Here the calculated volume per atom, elastic constant C11 and Young's modulus are shown for 6 crystals of three elements. The values come from r2SCAN+rVV10 calculations carried out in the unnamed plane-wave code.

| crystal | structure | volume per atom (Å³) | C11 (GPa) | Young's modulus (GPa) |
|---|---|---|---|---|
| In4Se3S | P3m1 | 28.76 | 72.54 | 39.50 |
| CrCu2S4 | P-42m | 19.84 | 119.16 | 46.69 |
| Ca4Bi2O | I4/mmm | 26.09 | 106.10 | 85.17 |
| WTeSe | P6_3mc | 22.98 | 169.62 | 86.07 |
| MnNiO3 | R-3 | 9.21 | 393.86 | 292.57 |
| YAlO3 | cubic perovskite | 9.91 | 418.68 | 383.94 |

In this table, a higher elastic constant C11 mostly goes along with a smaller volume per atom. This does not hold for WTeSe and CrCu2S4. Although WTeSe has the higher elastic constant C11 of the two (169.62 GPa against 119.16 GPa), its volume per atom is larger, at 22.98 Å³ against 19.84 Å³. Of the crystals in the table, In4Se3S has the largest volume per atom, at 28.76 Å³, and MnNiO3 has the smallest, at 9.21 Å³.